# Films with (110) faces that contain phosphorus: calculated minimum direct gap and mean nearest-neighbour distance

This memo covers 14 films with (110) faces that contain phosphorus. For each one the table gives the minimum direct gap and mean nearest-neighbour distance, calculated with PBEsol in VASP.

```
crystal,crystal structure,film,minimum direct gap (eV),mean nearest-neighbour distance (Å)
Li4PC2N3(110),Amm2,8.0 Å,3.0,1.59
YInP2(110),–,"8 Å, Y at the surface",0.7,2.61
Al3Sb2P(110),–,"13 Å, P at the surface",0.5,2.52
LiZn2CuP2(110),–,"8 Å, Cu at the surface",0.6,2.38
Ga2SbP(110),–,"9 Å, P at the surface",0.4,2.45
ZnSnSbP(110),–,"9 Å, P at the surface",0.5,2.50
CdSnP2(110),I-42d,4.2 Å,1.4,2.45
In5As3P2(110),–,"11 Å, P at the surface",0.7,2.58
Al3P2N(110),–,"12 Å, N at the surface",0.5,2.14
Sr2InPO6(110),Fm-3m,8.2 Å,0.2,1.93
SrCaPBr(110),–,"9 Å, Ca at the surface",0.5,2.92
B3P2N(110),–,"10 Å, N at the surface",0.6,1.77
In2PN(110),–,"8 Å, N at the surface",0.3,2.26
MgSiP2(110),I-42d,8.1 Å,1.1,2.28
```

Li4PC2N3(110) has the largest minimum direct gap in the table, at 3.0 eV, and Sr2InPO6(110) the smallest minimum direct gap, at 0.2 eV. Mean nearest-neighbour distance and minimum direct gap do not appear to be related in any obvious way here.